### Table of band gap, lattice parameter a and formation energy for crystals of space group R-3m that contain sulfur

This table contains calculated band gap, lattice parameter a and formation energy for 7 crystals of space group R-3m that contain sulfur. Method: PBEsol. Program: CP2K.

```
crystal,band gap (eV),a (Å),formation energy (eV/atom)
ZnPb3S4,0.00,4.06,-0.545
ZnPbS2,0.00,3.85,-0.494
HgSbS2,0.00,4.02,-0.143
CaSnS2,1.14,4.06,-1.290
CaGeS2,1.50,3.91,-1.208
CaPbS2,1.55,4.10,-1.357
BaCaS2,1.84,4.24,-2.105
```

Across the table, the lattice parameter a ranges from 3.85 Å for ZnPbS2 to 4.24 Å for BaCaS2. The table shows a tendency for the lattice parameter a to be smaller in crystals whose formation energy is higher. An exception is ZnPb3S4: its formation energy is higher than that of CaGeS2 (-0.545 eV/atom against -1.208 eV/atom), but its lattice parameter a is larger (4.06 Å against 3.91 Å).